Computed mean nearest-neighbour distance and surface energy across films with (0001) faces

The mean nearest-neighbour distance and surface energy of 12 films with (0001) faces follow, all computed in the chgnet package with CHGNet 0.3.0.

```json
[
  {"crystal": "SiO2(0001)", "crystal structure": "P3_221", "film": "7.4 Å", "mean nearest-neighbour distance (Å)": 1.5894, "surface energy (J/m²)": 2.15},
  {"crystal": "Ni(0001)", "crystal structure": "hcp", "film": "16.1 Å", "mean nearest-neighbour distance (Å)": 2.4698, "surface energy (J/m²)": 1.71},
  {"crystal": "Fe3Mo(0001)", "crystal structure": "P6_3/mmc", "film": "4.0 Å", "mean nearest-neighbour distance (Å)": 2.5205, "surface energy (J/m²)": 1.52},
  {"crystal": "Cu(0001)", "crystal structure": "hcp", "film": "6.2 Å", "mean nearest-neighbour distance (Å)": 2.5196, "surface energy (J/m²)": 0.86},
  {"crystal": "In2O3(0001)", "crystal structure": "R-3c", "film": "4.9 Å", "mean nearest-neighbour distance (Å)": 2.0558, "surface energy (J/m²)": 0.77},
  {"crystal": "Ti2O3(0001)", "crystal structure": "R-3c", "film": "6.9 Å", "mean nearest-neighbour distance (Å)": 1.9227, "surface energy (J/m²)": 0.76},
  {"crystal": "Ti(0001)", "crystal structure": "hcp", "film": "11.5 Å", "mean nearest-neighbour distance (Å)": 2.7819, "surface energy (J/m²)": 0.62},
  {"crystal": "CrSi2(0001)", "crystal structure": "P6_222", "film": "10.5 Å", "mean nearest-neighbour distance (Å)": 2.4297, "surface energy (J/m²)": 0.54},
  {"crystal": "La(0001)", "crystal structure": "P6_3/mmc", "film": "9.1 Å", "mean nearest-neighbour distance (Å)": 3.7013, "surface energy (J/m²)": 0.45},
  {"crystal": "Tl(0001)", "crystal structure": "hcp", "film": "8.3 Å", "mean nearest-neighbour distance (Å)": 3.4682, "surface energy (J/m²)": 0.18},
  {"crystal": "Sb(0001)", "crystal structure": "R-3m", "film": "7.4 Å", "mean nearest-neighbour distance (Å)": 2.8728, "surface energy (J/m²)": 0.17},
  {"crystal": "Mg2Au3(0001)", "crystal structure": "P-3m1", "film": "11.2 Å", "mean nearest-neighbour distance (Å)": 2.7433, "surface energy (J/m²)": 0.14}
]
```

A larger mean nearest-neighbour distance mostly comes with a lower surface energy. Exceptions exist, among them Ni(0001) and Ti2O3(0001). The mean nearest-neighbour distance of Ni(0001) is larger (2.4698 Å versus 1.9227 Å), while its surface energy is higher (1.71 J/m² versus 0.76 J/m²). A further exception involves Fe3Mo(0001) and CrSi2(0001). Of the two, Fe3Mo(0001) has the larger mean nearest-neighbour distance (2.5205 Å versus 2.4297 Å) and yet the higher surface energy (1.52 J/m² versus 0.54 J/m²).